For 7 crystals of two elements, we calculated the density of states near the Fermi level and formation energy with r2SCAN, using VASP 6.6.1. The results are collected in the table.

| crystal | structure | DOS within 0.2 eV of the Fermi level (states/eV per atom) | formation energy (eV/atom) |
|---|---|---|---|
| Ru3W | R-3m | 1.4 | 0.41 |
| Mo2B | I4/mcm | 0.7 | −0.32 |
| Pd2W | I4/mmm | 0.7 | 0.12 |
| NiRu2 | P4/nmm | 1.2 | 0.14 |
| InSn | NiAs type | 0.5 | 0.11 |
| NbMo3 | P2_1/m | 0.6 | 0.26 |
| PtGe | Pnma | 0.2 | −0.48 |

As a tendency, a crystal with a higher formation energy also has a higher density of states near the Fermi level. Not every pair fits. Take NbMo3 (formation energy 0.26 eV/atom, density of states near the Fermi level 0.6 states/eV per atom) and Mo2B (formation energy −0.32 eV/atom, density of states near the Fermi level 0.7 states/eV per atom): NbMo3 has the higher formation energy, yet its density of states near the Fermi level is lower.